## Minimum direct gap, mean nearest-neighbour distance and surface energy of films with (001) faces: Calculated Values

The minimum direct gap, mean nearest-neighbour distance and surface energy of 11 films with (001) faces were computed in Quantum ESPRESSO at the LDA level and are listed here.

| crystal | crystal structure | film | minimum direct gap (eV) | mean nearest-neighbour distance (Å) | surface energy (J/m²) |
|---|---|---|---|---|---|
| LiF(001) | rock salt | 13.7 Å | 7.27 | 1.9416 | 0.49 |
| LaTaO4(001) | P2_1/c | 7.6 Å | 4.06 | 1.9676 | 1.11 |
| TiO2(001) | P4_2/mnm | 4.4 Å | 1.49 | 1.8478 | 2.38 |
| NaF(001) | rock salt | 11.3 Å | 6.01 | 2.2455 | 0.40 |
| TaNO(001) | P2_1/c | 5.1 Å | 1.87 | 1.9288 | 1.99 |
| Sc2AlN3(001) | Cmcm | 8.7 Å | 0.55 | 2.0641 | 1.34 |
| SiO2(001) | P4_12_12 | 6.8 Å | 3.67 | 1.5736 | 2.28 |
| AlGaInN3(001) | P2_1 | 14.6 Å | 1.70 | 1.9013 | 2.21 |
| Al2O3(001) | C2/m | 21.7 Å | 3.01 | 1.7660 | 1.90 |
| SrS(001) | rock salt | 17.7 Å | 2.14 | 2.9283 | 0.51 |
| PbS(001) | rock salt | 14.6 Å | 0.57 | 2.7973 | 0.34 |

In most pairs, the crystal with the larger mean nearest-neighbour distance has the lower surface energy. The tendency fails for Sc2AlN3(001) and LiF(001). Although Sc2AlN3(001) has the larger mean nearest-neighbour distance, 2.0641 Å against 1.9416 Å, its surface energy of 1.34 J/m² is higher than the 0.49 J/m² of LiF(001). The comparison of AlGaInN3(001) with Al2O3(001) gives one more exception. Although AlGaInN3(001) has the larger mean nearest-neighbour distance (1.9013 Å against 1.7660 Å), its surface energy is higher than that of Al2O3(001) (2.21 J/m² against 1.90 J/m²).